Crystals that contain phosphorus, with calculated elastic constant C33, elastic constant C44 and bulk modulus

Calculations with optB88-vdW in SIESTA gave the elastic constant C33, elastic constant C44 and bulk modulus shown here. The table contains 13 crystals that contain phosphorus.

```
crystal          C33 (GPa)  C44 (GPa)  bulk modulus (GPa)
GaP (P6_3/mmc)        22.5       4.41                  42
CdPSe3 (R-3)          37.8      10.67                  33
BP (P6_3/mmc)         39.4       8.43                  74
CdPbPF (P4/nmm)       68.1      14.36                  57
CdPbP2 (I-42d)        69.5      31.25                  50
CdSnP2 (I-42d)        77.3      36.37                  56
CaCdPF (P4/nmm)       83.0      24.09                  63
In2SbP (P3m1)         91.5      17.11                  44
GaInSbP (R3m)        101.5      24.66                  51
Y2PN (P4/mmm)        241.7      70.95                 109
AlBP2 (R3m)          264.5      61.86                 101
MoP (WC type)        459.6     159.02                 209
WP (WC type)         495.9     160.42                 230
```

A higher elastic constant C44 tends to go with a higher elastic constant C33. The rule does not hold for every pair. Against the trend, the elastic constant C33 of CdPbP2 is lower than that of In2SbP, at 69.5 GPa against 91.5 GPa. This holds although the elastic constant C44 of CdPbP2 is higher, at 31.25 GPa against 17.11 GPa. For the 5 crystals that contain cadmium, the elastic constant C33 averages 67.1 GPa. For all others it averages 214.6 GPa.